For 17 crystals that contain lithium, the Poisson's ratio and effective hole mass were calculated with LDA in GPAW. The values are given below.

| crystal | Poisson's ratio | hole mass (mₑ) |
|---|---|---|
| Li2AlGaTe4 (I-4) | 0.322 | 0.37 |
| LiYTe2 (R-3m) | 0.251 | 0.43 |
| Li3HF2 (C2/c) | 0.186 | 2.25 |
| Li2ZnSnS4 (I-42m) | 0.327 | 0.53 |
| CaLiBi (half-Heusler) | 0.301 | 1.16 |
| LiAlSe2 (R-3m) | 0.206 | 0.48 |
| LiAlS2 (R-3m) | 0.204 | 0.63 |
| LiGaSe2 (I-42d) | 0.320 | 0.41 |
| NaLi2P (Heusler) | 0.201 | 0.35 |
| Na2LiY3S6 (C2/m) | 0.237 | 0.64 |
| LiYS2 (R-3m) | 0.246 | 0.83 |
| BaSr3Li4P4 (C2/m) | 0.196 | 0.24 |
| CsLiSe (P4/nmm) | 0.258 | 0.89 |
| Ba3SrLi4P4 (C2/m) | 0.209 | 0.22 |
| LiGa2CuTe4 (I-4) | 0.311 | 0.23 |
| BaSrLi2P2 (Imm2) | 0.205 | 0.24 |
| Li9BiSb2 (Immm) | 0.188 | 0.25 |

No clear relation between the effective hole mass and the Poisson's ratio is seen in this table. The Poisson's ratio ranges from 0.186 for Li3HF2 to 0.327 for Li2ZnSnS4.

Calculations of this kind do not show whether all of these crystals can be made. Some of them exist only on paper.